**Computed linear thermal expansion coefficient at 300 K and electronic permittivity across crystals with the rock-salt structure**

For 8 crystals with the rock-salt structure, the linear thermal expansion coefficient at 300 K and electronic permittivity were calculated with PBEsol using Quantum ESPRESSO 7.5. The results are given below.

```
crystal  linear thermal expansion at 300 K (×10⁻⁶/K)  electronic relative permittivity
MgO                                               11                             3.245
CaO                                               12                             3.842
SrO                                               13                             3.859
BaO                                               15                             4.312
AgCl                                              26                             5.497
RbCl                                              38                             2.392
NaI                                               43                             3.478
LiI                                               47                             4.343
```

At 47 ×10⁻⁶/K, the linear thermal expansion coefficient at 300 K of LiI is the largest in the set. That of MgO, 11 ×10⁻⁶/K, is the smallest. In these data, the linear thermal expansion coefficient at 300 K gives no clear indication of the electronic permittivity. For the 4 crystals that contain oxygen, the mean linear thermal expansion coefficient at 300 K is 13 ×10⁻⁶/K. For the remaining crystals it is 38 ×10⁻⁶/K.